**Point defects in crystals that contain germanium: calculated maximum gap near the Fermi level and maximum atomic spin moment**

I calculated the maximum gap near the Fermi level and maximum atomic spin moment of 10 point defects in crystals that contain germanium with PBE+D3(BJ) in CP2K and list the results in the table below. All structures were relaxed with PBE prior to the calculations reported here.

```
crystal,crystal structure,defect,max. gap near the Fermi level (eV),max. spin moment of an atom (μB)
ZnGeO3,R-3,12.5% Ga,1.991,0.093
Si2GeO6,C2,12.5% Al,4.366,0.232
In2Ge2O7,C2/m,"Pb-doped, cell of 33 atoms",1.146,0.293
Si3Ge3N8,P31c,"Sb-doped, cell of 28 atoms",1.289,0.429
Si2GeN4,P1,"Sb-doped, cell of 28 atoms",1.909,0.449
GeC,wurtzite,"H interstitial, cell of 49 atoms",1.588,0.511
GeSe,–,"As-doped, sheet, cell of 32 atoms",1.389,0.512
GeS2,–,"Ge vacancy, sheet, cell of 35 atoms",0.624,0.628
Ge3N4,P31c,"C-doped, cell of 28 atoms",1.155,0.841
La3CuGeSe7,P6_3,"Ge-on-Se antisite (site 1 of 3), cell of 24 atoms",0.300,1.265
```

A larger maximum gap near the Fermi level mostly goes along with a smaller maximum atomic spin moment in this set. Compare the H interstitial in GeC and Pb-doped In2Ge2O7. The maximum gap near the Fermi level of the H interstitial in GeC is larger (1.588 eV against 1.146 eV), but its maximum atomic spin moment is larger (0.511 μB against 0.293 μB), contrary to the tendency.